We calculate the shear modulus, elastic constant C44 and volume per atom of 6 crystals of space group Pm-3m. We use PET-OMAD-S and run the calculations in UPET. The table below shows the results. The mean atomic mass is not a calculated result. It follows from the formula alone.

| crystal | shear modulus (GPa) | mean atomic mass (u) | C44 (GPa) | volume per atom (Å³) |
|---|---|---|---|---|
| Sc3TlB | 49 | 70.01 | 40.74 | 19.82 |
| Sc3SnC | 83 | 53.12 | 75.04 | 17.97 |
| AlIn3N4 | 114 | 53.43 | 144.45 | 11.69 |
| NbV3C4 | 172 | 36.72 | 144.54 | 9.40 |
| SrCa3S | 12 | 47.98 | 13.90 | 35.85 |
| ScRh3B | 94 | 72.90 | 73.33 | 13.46 |

The order by volume per atom runs exactly opposite to the order by shear modulus, with no exception. The shear modulus of NbV3C4 is 172 GPa. This is the highest value here. The lowest value belongs to SrCa3S, at 12 GPa.